Listed here are 12 elemental crystals together with their basal-plane Drude plasma energy, c-axis product of resistivity and mean free path and Young's modulus. The values were computed with PBEsol in Quantum ESPRESSO 7.5.

```
crystal  structure  basal-plane Drude plasma energy (eV)  c-axis product of resistivity and mean free path (×10⁻¹⁶ Ω m²)  Young's modulus (GPa)
Li             hcp                                   6.5                                                             9.9                     15
Zr             hcp                                   4.0                                                             9.4                     86
Ir             hcp                                   8.7                                                             2.7                    426
Os             hcp                                   8.1                                                             4.3                    698
Sc             hcp                                   3.2                                                             5.1                     86
Ag             hcp                                   9.0                                                             8.7                     98
Co             hcp                                   6.3                                                             4.7                    312
Re             hcp                                   7.1                                                             4.5                    486
Fe             hcp                                   6.6                                                             3.3                    512
Tc             hcp                                   7.7                                                             3.8                    399
Hf             hcp                                   4.2                                                            11.2                    146
Cu        P6_3/mmc                                   8.7                                                             7.0                    162
```

As a tendency, the crystals whose c-axis product of resistivity and mean free path is larger show a lower Young's modulus. Against the tendency, Os shows a larger c-axis product of resistivity and mean free path than Ir (4.3 ×10⁻¹⁶ Ω m² against 2.7 ×10⁻¹⁶ Ω m²) together with a higher Young's modulus (698 GPa against 426 GPa).

Another exception is found for Hf and Sc. Although Hf has the larger c-axis product of resistivity and mean free path (11.2 ×10⁻¹⁶ Ω m², against 5.1 ×10⁻¹⁶ Ω m² for Sc), its Young's modulus of 146 GPa is higher than that of Sc, which is 86 GPa. The highest Young's modulus in the table is that of Os, at 698 GPa, and the lowest is that of Li, at 15 GPa.